Below you will find 10 crystals that contain oxygen, each with its density, effective hole mass and effective electron mass as calculated in VASP with PBE+D3.

| crystal | structure | density (g/cm³) | hole mass (mₑ) | electron mass (mₑ) |
|---|---|---|---|---|
| MgCdSn2O6 | R3 | 6.30 | 2.29 | 0.2 |
| AlGa3O6 | R3 | 5.74 | 1.53 | 0.3 |
| Na3IO | Pm-3m | 3.43 | 1.26 | 0.3 |
| Na3BrO | Pm-3m | 2.87 | 1.43 | 0.3 |
| Mg4CdO5 | Immm | 4.69 | 1.80 | 0.3 |
| Mg4ZnO5 | Immm | 4.26 | 2.18 | 0.3 |
| Na3ClO | Pm-3m | 2.21 | 1.71 | 0.4 |
| SrSnO3 | Pnma | 6.22 | 2.03 | 0.4 |
| LaIn2BiO6 | P-3m1 | 7.14 | 2.01 | 0.6 |
| SrLaGaO4 | I4mm | 6.36 | 2.37 | 0.7 |

On the whole, the effective hole mass goes up with the density: where the density is higher, the effective hole mass is mostly larger too. The tendency does not hold for AlGa3O6 and Mg4ZnO5. Although AlGa3O6 has a higher density (5.74 g/cm³ against 4.26 g/cm³), its effective hole mass (1.53 mₑ) is smaller than that of Mg4ZnO5 (2.18 mₑ). Averaged over the 3 crystals that contain sodium, the density is 2.84 g/cm³. For the remaining crystals the mean is 5.82 g/cm³.